Listed here are Fermi velocity and density for 8 crystals that contain platinum. They were obtained from calculations with the unnamed code at the r2SCAN+D3(BJ)-ATM level. The column of mean atomic mass is included for reference and is determined by composition alone.

```json
[
  {"crystal": "Au2Pt", "structure": "Immm", "mean Fermi velocity (×10⁵ m/s)": 8.495, "mean atomic mass (u)": 196.34, "density (g/cm³)": 19.7},
  {"crystal": "PdPt2", "structure": "I4/mmm", "mean Fermi velocity (×10⁵ m/s)": 3.468, "mean atomic mass (u)": 165.53, "density (g/cm³)": 18.3},
  {"crystal": "PdPt", "structure": "P4/mmm", "mean Fermi velocity (×10⁵ m/s)": 3.464, "mean atomic mass (u)": 150.75, "density (g/cm³)": 16.7},
  {"crystal": "MgTaPt2", "structure": "P4/mmm", "mean Fermi velocity (×10⁵ m/s)": 6.714, "mean atomic mass (u)": 148.85, "density (g/cm³)": 15.7},
  {"crystal": "PtRu2", "structure": "Immm", "mean Fermi velocity (×10⁵ m/s)": 5.097, "mean atomic mass (u)": 132.41, "density (g/cm³)": 15.7},
  {"crystal": "PtRh2", "structure": "Immm", "mean Fermi velocity (×10⁵ m/s)": 4.145, "mean atomic mass (u)": 133.63, "density (g/cm³)": 15.7},
  {"crystal": "MgNbPt2", "structure": "P4/mmm", "mean Fermi velocity (×10⁵ m/s)": 6.275, "mean atomic mass (u)": 126.84, "density (g/cm³)": 13.4},
  {"crystal": "PtTeSe", "structure": "P3m1", "mean Fermi velocity (×10⁵ m/s)": 4.930, "mean atomic mass (u)": 133.88, "density (g/cm³)": 9.8}
]
```

In this table the Fermi velocity is highest for Au2Pt and lowest for PdPt, with values of 8.495 ×10⁵ m/s and 3.464 ×10⁵ m/s. No clear dependence of the Fermi velocity on the density can be read from the table.